Table of defect formation energy and outward shift of the neighbours: arsenic vacancies in crystals that contain phosphorus

Here we compare 8 arsenic vacancies in crystals that contain phosphorus by their defect formation energy and outward shift of the neighbours. The values are not measured but calculated, with MACE-MPA-0 in MACE.

| crystal | crystal structure | defect | defect formation energy (eV) | mean outward shift of neighbours (Å) |
|---|---|---|---|---|
| Cu6As2P3Br3 | R3 | As vacancy (site 1 of 2), cell of 27 atoms | -0.3 | -0.47 |
| GaIn3As2P2 | Pm | As vacancy (next to 1 Ga and 3 In), cell of 31 atoms | 1.6 | -0.27 |
| AlIn4As4P | Cm | As vacancy (site 4 of 4), cell of 29 atoms | 2.2 | -0.47 |
| Ga4AsP3 | P-43m | As vacancy, cell of 31 atoms | 2.5 | -0.43 |
| Ga2In3As4P | R3m | As vacancy (site 2 of 4), cell of 29 atoms | 2.6 | -0.24 |
| Nb4AsP3 | C2 | As vacancy, cell of 31 atoms | 2.7 | 0.00 |
| B3SbAsP | P3m1 | As vacancy, cell of 23 atoms | 3.0 | 0.81 |
| Al2AsP | P3m1 | As vacancy, +1.2% biaxial strain in the (0001) plane, cell of 35 atoms | 3.5 | -0.25 |

- Looking down the column for defect formation energy, we find the highest value for the As vacancy in Al2AsP (3.5 eV) and the lowest for the As vacancy in Cu6As2P3Br3 (-0.3 eV).
- On the whole, the defect formation energy is higher where the outward shift of the neighbours is larger, though the tendency is not without exceptions.
- The tendency has exceptions. One is the As vacancy in Nb4AsP3, which has a larger outward shift of the neighbours than the As vacancy in Al2AsP (0.00 Å against -0.25 Å) but a defect formation energy of 2.7 eV, lower than the 3.5 eV of the As vacancy in Al2AsP.